### Results for crystals with the wurtzite structure: minimum optical phonon frequency, lattice parameter c and volume per atom

We report the minimum optical phonon frequency, lattice parameter c and volume per atom of 8 crystals with the wurtzite structure. All values were computed with PET-OMAD-S+D3(BJ) in UPET.

| crystal | min. optical phonon at Γ (cm⁻¹) | c (Å) | volume per atom (Å³) |
|---|---|---|---|
| GaSb | 36.5 | 7.015 | 27.450 |
| InP | 50.3 | 6.751 | 24.684 |
| AlAs | 54.1 | 6.526 | 22.249 |
| GaAs | 46.9 | 6.518 | 21.980 |
| InN | 77.9 | 5.685 | 15.228 |
| GaN | 131.4 | 5.157 | 11.186 |
| BeO | 301.1 | 4.353 | 6.758 |
| BN | 447.3 | 4.186 | 5.811 |

The order by lattice parameter c matches the order by volume per atom without exception. The volume per atom reaches its maximum of 27.450 Å³ for GaSb. Its minimum, 5.811 Å³, belongs to BN.